### The electron affinity, ionisation energy and band gap of films that contain aluminium

For 10 films that contain aluminium we tabulate the electron affinity, ionisation energy and band gap. These are computed results, obtained with PBE0@PBE using GPAW. The geometries used here come from an earlier relaxation with PBEsol.

```
crystal,crystal structure,film,electron affinity (eV),ionisation energy (eV),band gap (eV)
AlInO3(100),C2/m,6.3 Å,3.4,8.323,4.9
AlInS3(11-20),R3c,6.3 Å,4.2,7.165,2.9
Al2InAsP2(100),Imm2,4.0 Å,3.1,6.496,3.4
AlTlAsP(11-20),P3m1,4.1 Å,3.3,6.388,3.1
AlAs(11-20),wurtzite,12.0 Å,3.3,6.166,2.9
Al2In2As3P(010),Cm,10.3 Å,3.8,5.909,2.1
AlGa2As3(010),Imm2,12.1 Å,3.6,5.826,2.2
AlSb(11-20),wurtzite,10.9 Å,3.4,5.632,2.2
Al7Sb2As5(110),–,"14 Å, Sb at the surface",4.0,5.450,1.5
AlGaInSb2P(110),C222_1,17.2 Å,3.1,5.042,1.9
```

The ionisation energy and the band gap tend to rise together: a higher ionisation energy mostly goes with a larger band gap. The trend does not hold for AlInS3(11-20) and AlTlAsP(11-20). Although the ionisation energy of AlInS3(11-20) is higher (7.165 eV against 6.388 eV), its band gap of 2.9 eV is smaller than the 3.1 eV of AlTlAsP(11-20). For the band gap, the extremes are AlInO3(100) (4.9 eV) and Al7Sb2As5(110) (1.5 eV), the former being the largest and the latter the smallest.